## Computed gap between filled and empty levels, maximum atomic spin moment, change in volume per atom and distance to the site's neighbours for point defects in crystals that contain tantalum

Below are PBEsol values of gap between filled and empty levels, maximum atomic spin moment, change in volume per atom and distance to the site's neighbours for 11 point defects in crystals that contain tantalum, all calculated with the unnamed plane-wave code.

| crystal | crystal structure | defect | gap between filled and empty levels (eV) | max. spin moment of an atom (μB) | change in volume (%) | mean distance to neighbours (Å) |
|---|---|---|---|---|---|---|
| TaGaO4 | P2/c | P-doped, cell of 24 atoms | 0.073 | 0.119 | 5.01 | 2.1375 |
| ScTaO4 | P2/c | 25% Hf | 0.000 | 0.120 | 1.58 | 2.0835 |
| LiTa2AgO6 | R3 | Sn-doped, cell of 40 atoms | 0.000 | 0.154 | 0.18 | 2.0602 |
| Li2TaNbO6 | R3 | Sn-doped, cell of 40 atoms | 0.000 | 0.125 | 0.66 | 2.0574 |
| LiTaO3 | R3c | 7.14% Te | 0.224 | 0.156 | 0.33 | 2.0460 |
| TaAlO4 | C2/m | N-doped, cell of 36 atoms | 0.834 | 0.528 | 0.55 | 1.9942 |
| LuYTa2O8 | C2 | 12.5% N | 0.187 | 0.499 | 1.21 | 1.9907 |
| Ta3VO10 | Pm | 5% N | 0.000 | 0.557 | 0.37 | 1.9835 |
| TaNbO5 | P1 | Ti-doped, cell of 42 atoms | 0.000 | 0.080 | -0.52 | 1.9141 |
| YTaO4 | C2/c | 25% Mo | 0.199 | 0.507 | -0.17 | 1.8764 |
| Ta2O5 | Cmmm | Fe-doped, cell of 28 atoms | 0.199 | 1.977 | -3.07 | 1.8625 |

Values of change in volume per atom range from -3.07 % for Fe-doped Ta2O5 to 5.01 % for P-doped TaGaO4. Crystals with a larger distance to the site's neighbours tend to have a larger change in volume per atom as well. The trend does not hold for Sn-doped LiTa2AgO6 and LuYTa2O8 with 12.5% N, among others: Sn-doped LiTa2AgO6 has the larger distance to the site's neighbours of the two (2.0602 Å against 1.9907 Å) but a smaller change in volume per atom (0.18 % against 1.21 %).